Using MACE and the MACE-MPA-0 method, we computed the volume per atom and density for 9 crystals of space group P4_2/mnm, and the table gathers them in one place. The mean atomic mass in the table is not a result of the calculations. It follows directly from the chemical formula.

```
crystal	mean atomic mass (u)	volume per atom (Å³)	density (g/cm³)
CrO2	28.00	10.071	4.62
CuF2	33.85	11.742	4.79
Al2TeO6	30.84	9.943	5.15
Nb2ZnSe6	80.56	23.802	5.62
GaN	41.87	12.142	5.73
TcO2	43.00	10.769	6.68
In3Ru	111.38	22.761	8.13
PtO2	75.69	11.289	11.13
IrO2	74.74	11.110	11.17
```

No crystal here exceeds Nb2ZnSe6 in volume per atom, which reaches 23.802 Å³, and none falls below Al2TeO6, at 9.943 Å³. Crystals with a larger volume per atom tend to have a higher mean atomic mass as well. The tendency does not hold everywhere. Compared with TcO2, CuF2 has a larger volume per atom (11.742 Å³ against 10.769 Å³) but a lower mean atomic mass (33.85 u against 43.00 u). On average, the volume per atom is 10.636 Å³ for the 5 crystals that contain oxygen and 17.612 Å³ for the remaining ones.